# A comparison of volume per atom, lattice parameter c and density of states near the Fermi level among crystals of the CdI2 type

For each of 13 crystals of the CdI2 type, we calculated the volume per atom, lattice parameter c and density of states near the Fermi level with r2SCAN+D3(BJ), using VASP.

| crystal | volume per atom (Å³) | c (Å) | DOS within 0.2 eV of the Fermi level (states/eV per atom) |
|---|---|---|---|
| RuS2 | 16.605 | 4.9814 | 1.26 |
| RuSe2 | 19.258 | 5.2907 | 1.21 |
| VS2 | 16.832 | 5.7820 | 0.73 |
| CoO2 | 9.557 | 4.2781 | 0.67 |
| IrTe2 | 24.218 | 5.4090 | 0.55 |
| NiSe2 | 17.812 | 4.9126 | 0.44 |
| TiTe2 | 26.982 | 6.5433 | 0.42 |
| SiTe2 | 27.765 | 6.7328 | 0.42 |
| NaGe2 | 22.790 | 4.9411 | 0.41 |
| PtTe2 | 24.751 | 5.2463 | 0.39 |
| ZrTe2 | 30.733 | 6.7057 | 0.22 |
| PtSe2 | 20.958 | 5.2134 | 0.16 |
| HfTe2 | 30.704 | 6.7549 | 0.16 |

The density of states near the Fermi level drops steadily as we move down the group in TiTe2 0.42 states/eV per atom, ZrTe2 0.22 states/eV per atom, HfTe2 0.16 states/eV per atom. There is a general trend for the density of states near the Fermi level to fall as the volume per atom rises, although it does not hold for every crystal. Compare SiTe2 and PtSe2. The volume per atom of SiTe2 (27.765 Å³) is larger than that of PtSe2 (20.958 Å³), but the density of states near the Fermi level of SiTe2 (0.42 states/eV per atom) is higher than that of PtSe2 (0.16 states/eV per atom). For the other crystals the mean density of states near the Fermi level is 0.70 states/eV per atom, whereas the 6 crystals that contain tellurium average 0.36 states/eV per atom. RuS2 and VS2 have nearly the same volume per atom (16.605 Å³ and 16.832 Å³), but their density of states near the Fermi level differs clearly: 1.26 states/eV per atom against 0.73 states/eV per atom.